# Crystals of space group I-4m2, calculated volume per atom, effective electron mass, band gap and formation energy

For 8 crystals of space group I-4m2, the volume per atom, effective electron mass, band gap and formation energy were calculated at the PBE level in VASP. The results are tabulated below.

| crystal | volume per atom (Å³) | electron mass (mₑ) | band gap (eV) | formation energy (eV/atom) |
|---|---|---|---|---|
| Ga5As4P | 23.129 | 0.026 | 0.405 | −0.3551 |
| Ga5AsP4 | 21.391 | 0.084 | 1.237 | −0.4021 |
| Al5Sb3As2 | 27.441 | 0.113 | 1.056 | −0.2664 |
| Zn5Te2S3 | 23.647 | 0.116 | 0.977 | −0.6170 |
| Mg2Zn3O5 | 12.296 | 0.239 | 1.528 | −1.9195 |
| Be5TeS4 | 16.003 | 0.407 | 1.506 | −0.8532 |
| Hf2SiSnO8 | 12.171 | 0.540 | 3.348 | −2.7473 |
| HfTiSi2O8 | 10.502 | 3.458 | 2.507 | −2.9818 |

As a rule, where the volume per atom was larger, the band gap was smaller. Against the tendency, Al5Sb3As2 shows a larger volume per atom than Ga5As4P (27.441 Å³ vs. 23.129 Å³), while its band gap is larger (1.056 eV vs. 0.405 eV). Mg2Zn3O5 (12.296 Å³) and Hf2SiSnO8 (12.171 Å³) were nearly equal in volume per atom. The band gap, however, was 1.528 eV for Mg2Zn3O5 and 3.348 eV for Hf2SiSnO8. The PBE band gaps were expected to be somewhat smaller than measured ones, as is usual for this method. Measured volumes were usually a little smaller than those from PBE, so the PBE densities were likely slightly underestimated.